Below are minimum optical phonon frequency, minimum direct gap and lattice parameter c of 7 crystals of space group R-3m, all computed with HSE06 using VASP.

| crystal | min. optical phonon at Γ (cm⁻¹) | minimum direct gap (eV) | c (Å) |
|---|---|---|---|
| ScInS2 | 46.21 | 2.191 | 22.38 |
| HfZnN2 | 67.28 | 3.844 | 15.02 |
| BaSrTe2 | 77.68 | 2.953 | 23.80 |
| MgHgS2 | 84.15 | 3.091 | 21.45 |
| ZnGeN2 | 98.49 | 2.456 | 15.09 |
| LaCuO2 | 113.44 | 4.007 | 17.08 |
| ZnSiN2 | 114.54 | 4.383 | 14.89 |

With 114.54 cm⁻¹, ZnSiN2 tops the table in minimum optical phonon frequency. At the bottom is ScInS2, with 46.21 cm⁻¹. Broadly, a crystal with a larger minimum direct gap also has a higher minimum optical phonon frequency. Compared with ZnGeN2, HfZnN2 has a larger minimum direct gap (3.844 eV, 2.456 eV) and still a lower minimum optical phonon frequency (67.28 cm⁻¹, 98.49 cm⁻¹).